## Crystals of space group Cm: volume per atom and density

Below are the volume per atom and density of 12 crystals of space group Cm. All values come from GFN1-xTB calculations run in tblite.

| crystal | volume per atom (Å³) | density (g/cm³) |
|---|---|---|
| AlB5AsN5 | 11.74 | 2.663 |
| SiGe9 | 24.12 | 4.694 |
| AlGa5As6 | 23.66 | 4.827 |
| AlGa3In2AsP5 | 23.29 | 4.133 |
| Si5Ge2Sn | 23.61 | 3.556 |
| In4SbAsP2 | 28.61 | 5.208 |
| Al2In2AsP3 | 23.67 | 3.959 |
| TiSeS | 19.58 | 4.492 |
| Al5GaSbP5 | 22.08 | 3.016 |
| SiGe11 | 24.19 | 4.731 |
| Al12Sb2AsP9 | 21.95 | 2.903 |
| Al3Ga2InAs2P4 | 22.52 | 3.741 |

Broadly speaking, the crystals whose volume per atom is larger are also the ones whose density is higher. The trend does not hold for Si5Ge2Sn and TiSeS. The volume per atom is 23.61 Å³ for Si5Ge2Sn and 19.58 Å³ for TiSeS, while the density is 3.556 g/cm³ for Si5Ge2Sn, which is lower than the 4.492 g/cm³ of TiSeS.

For reference, the density follows from the mean atomic mass over the volume per atom. Taking the mass in u and the volume in Å³, the result times 1.6605 is the density in g/cm³. Of all the crystals listed, In4SbAsP2 has the largest volume per atom at 28.61 Å³, while AlB5AsN5 has the smallest at 11.74 Å³.

One limit to keep in mind: calculations of this kind do not show whether a crystal can be made, and some of these exist only on paper.